Crystals of two elements: linear thermal expansion coefficient at 300 K, electronic permittivity and heat capacity at 300 K

The values in the table are computed ones: the linear thermal expansion coefficient at 300 K, electronic permittivity and heat capacity at 300 K of 8 crystals of two elements, from PBEsol runs in VASP.

| crystal | structure | linear thermal expansion at 300 K (×10⁻⁶/K) | electronic relative permittivity | isobaric heat capacity at 300 K (J/(K·mol of atoms)) |
|---|---|---|---|---|
| AlAs | wurtzite | 3.54 | 9.54 | 22.1 |
| CO2 | I-42d | 4.05 | 3.23 | 11.2 |
| AlF3 | R-3c | 20.32 | 1.98 | 19.0 |
| Li2Se | antifluorite | 23.31 | 4.43 | 22.2 |
| SiO2 | P4_32_12 | 28.29 | 2.25 | 15.4 |
| NaF | rock salt | 31.82 | 1.88 | 23.6 |
| TlBr | rock salt | 35.70 | 5.37 | 26.3 |
| CsI | rock salt | 40.53 | 2.87 | 26.3 |

AlAs and Li2Se have almost the same heat capacity at 300 K, 22.1 J/(K·mol of atoms) and 22.2 J/(K·mol of atoms), but their linear thermal expansion coefficient at 300 K differs clearly, 3.54 ×10⁻⁶/K against 23.31 ×10⁻⁶/K. There is a tendency in the table: a higher heat capacity at 300 K mostly comes with a larger linear thermal expansion coefficient at 300 K. An example that breaks the trend is AlAs, which has a higher heat capacity at 300 K than SiO2 (22.1 J/(K·mol of atoms) and 15.4 J/(K·mol of atoms)) but a linear thermal expansion coefficient at 300 K that is smaller (3.54 ×10⁻⁶/K and 28.29 ×10⁻⁶/K).